Crystals with the Heusler structure that contain platinum: Fermi velocity, degree of spin polarisation near the Fermi level and maximum atomic spin moment

Calculations with PBEsol in Quantum ESPRESSO 7.5 give the Fermi velocity, degree of spin polarisation near the Fermi level and maximum atomic spin moment of the 6 crystals with the Heusler structure that contain platinum listed here. Mean atomic masses are given for reference. They follow from the chemical formulas and are not results of the calculations.

\begin{tabular}{lrrrr}
\hline
crystal & mean Fermi velocity (×10⁵ m/s) & degree of spin polarisation (\%) & max. spin moment of an atom (μB) & mean atomic mass (u) \\
\hline
Al2CoPt & 4.8 & 18.0 & 0.9 & 76.99 \\
Co2PtGe & 2.5 & 60.8 & 1.3 & 96.39 \\
VGaPt2 & 2.6 & 48.4 & 1.4 & 127.71 \\
FeCoPt2 & 2.4 & 85.5 & 3.0 & 126.23 \\
MnGaPt2 & 6.1 & 17.9 & 3.7 & 128.71 \\
MnPt2Sb & 5.6 & 13.9 & 3.9 & 141.71 \\
\hline
\end{tabular}

As a rule, a higher degree of spin polarisation near the Fermi level goes with a lower Fermi velocity, though the pattern is not strict. One counterexample is MnGaPt2, whose degree of spin polarisation near the Fermi level of 17.9 % is higher than that of MnPt2Sb (13.9 %), although its Fermi velocity, 6.1 ×10⁵ m/s, is higher than the 5.6 ×10⁵ m/s of MnPt2Sb. Of the crystals in the table, MnGaPt2 has the highest Fermi velocity at 6.1 ×10⁵ m/s, and FeCoPt2 has the lowest, at 2.4 ×10⁵ m/s.